This table collects 7 point defects in crystals that contain nitrogen. Their distance to the site's neighbours, density of states near the Fermi level and change in volume per atom were calculated with the unnamed code at the HSE06 level.

```
crystal  crystal structure                                              defect  mean distance to neighbours (Å)  DOS within 0.4 eV of the Fermi level (states/eV per atom)  change in volume (%)
ZrN              rock salt                                            12.5% Li                             2.31                                                       0.21                  -1.6
Hf2TiN3             P2_1/m                                              25% Zr                             2.26                                                       0.29                   0.3
TiN              rock salt                          Gd-doped, cell of 32 atoms                             2.26                                                       0.27                   4.0
NbN                WC type                          Mo-doped, cell of 36 atoms                             2.20                                                       0.06                  -0.5
MoN               P6_3/mmc                                              25% Zn                             2.19                                                       0.20                  -0.1
ZrHfN2               P-6m2                          Mo-doped, cell of 36 atoms                             2.24                                                       0.21                  -1.1
Al3AsN2              I-4m2  11.1% Se, −0.75% biaxial strain in the (001) plane                             2.40                                                       0.07                   0.6
```

The change in volume per atom spans from -1.6 % for ZrN with 12.5% Li up to 4.0 % for Gd-doped TiN. We see no clear connection between distance to the site's neighbours and change in volume per atom across these crystals.